### Density and volume per atom across a set of elemental crystals

The following table summarises calculated density and volume per atom for 8 elemental crystals, obtained with rPW86PBE in ABACUS.

| crystal | density (g/cm³) | volume per atom (Å³) |
|---|---|---|
| Na (bcc) | 1.05 | 36.5 |
| Si (diamond) | 2.23 | 20.9 |
| Al (fcc) | 2.70 | 16.6 |
| Cu (fcc) | 8.48 | 12.4 |
| Ni (fcc) | 8.65 | 11.3 |
| Pb (fcc) | 10.11 | 34.0 |
| Ta (bcc) | 16.02 | 18.8 |
| Au (fcc) | 17.01 | 19.2 |

At 17.01 g/cm³, the density of Au is highest among these crystals, and at 1.05 g/cm³, that of Na is lowest. Within this set, the volume per atom of a crystal gives little indication of its density. The relation used throughout is simple: density is mean atomic mass over volume per atom. In units of u and Å³, this quotient times 1.6605 is the density in g/cm³.